All surface energy, ionisation energy, mean nearest-neighbour distance and band gap values for the 6 films that contain tin below were calculated in Quantum ESPRESSO at the PBEsol level.

<table>
<tr><th>crystal</th><th>crystal structure</th><th>film</th><th>surface energy (J/m²)</th><th>ionisation energy (eV)</th><th>mean nearest-neighbour distance (Å)</th><th>band gap (eV)</th></tr>
<tr><td>ZnSnTeC(11-20)</td><td>R3m</td><td>3.8 Å</td><td>0.31</td><td>5.1</td><td>2.17</td><td>0.709</td></tr>
<tr><td>GeSnPbC(11-20)</td><td>P3m1</td><td>4.0 Å</td><td>0.50</td><td>4.5</td><td>2.23</td><td>0.435</td></tr>
<tr><td>HfSnS4(010)</td><td>Pc</td><td>18.9 Å</td><td>0.54</td><td>6.0</td><td>2.51</td><td>0.505</td></tr>
<tr><td>HfSnO4(100)</td><td>Cmmm</td><td>16.9 Å</td><td>1.08</td><td>7.4</td><td>2.03</td><td>1.391</td></tr>
<tr><td>TiSnO4(100)</td><td>Pmn2_1</td><td>6.2 Å</td><td>1.42</td><td>6.8</td><td>1.88</td><td>1.683</td></tr>
<tr><td>Li2SnN2(10-11)</td><td>P-3m1</td><td>10.0 Å</td><td>1.44</td><td>3.0</td><td>2.00</td><td>0.777</td></tr>
</table>

The band gap ranges from 0.435 eV for GeSnPbC(11-20) up to 1.683 eV for TiSnO4(100). There is a general tendency for the mean nearest-neighbour distance to be smaller in crystals whose band gap is larger. The tendency does not hold for every pair. HfSnS4(010) has the larger band gap (0.505 eV against 0.435 eV for GeSnPbC(11-20)), yet its mean nearest-neighbour distance of 2.51 Å is larger than that of GeSnPbC(11-20), at 2.23 Å.